We calculated the Young's modulus, elastic constant C44 and elastic constant C33 of 14 crystals that contain aluminium with MACE-MPA-0, using MACE, and the results are given below.

| crystal | structure | Young's modulus (GPa) | C44 (GPa) | C33 (GPa) |
|---|---|---|---|---|
| Al7Si7Ge2 | P3m1 | 34.75 | 14.96 | 132.9 |
| Al5Sb4As | I-4 | 67.95 | 33.91 | 78.8 |
| AlIn5P6 | P-4m2 | 81.23 | 42.83 | 98.9 |
| AlIn3P3N | P3m1 | 89.78 | 29.03 | 139.6 |
| NbAl2Ni | I-4m2 | 96.44 | 48.21 | 190.8 |
| Al2FeCoAs2 | R-3m | 100.29 | 55.33 | 115.4 |
| AlB2Sb2As | P3m1 | 106.16 | 34.06 | 151.1 |
| KAl9Co2 | P6/mmm | 110.42 | 56.88 | 127.1 |
| AlGaPN | R3m | 110.65 | 39.65 | 195.0 |
| Al2PN | R3m | 137.82 | 54.93 | 262.1 |
| Ti7Al4Ag3 | P4mm | 148.39 | 91.65 | 179.1 |
| Al6C3O2 | R-3m | 148.87 | 51.68 | 261.8 |
| AlGaCO | P3m1 | 155.59 | 52.42 | 210.1 |
| Nb8Al2C3N3 | P-3m1 | 252.13 | 115.03 | 335.7 |

The elastic constant C44 ranged from 14.96 GPa for Al7Si7Ge2 to 115.03 GPa for Nb8Al2C3N3. Where the Young's modulus was higher, the elastic constant C44 was usually higher too. This did not hold for Al6C3O2 and KAl9Co2. Al6C3O2 had a higher Young's modulus (148.87 GPa, against 110.42 GPa for KAl9Co2), and yet its elastic constant C44 was lower: 51.68 GPa against 56.88 GPa.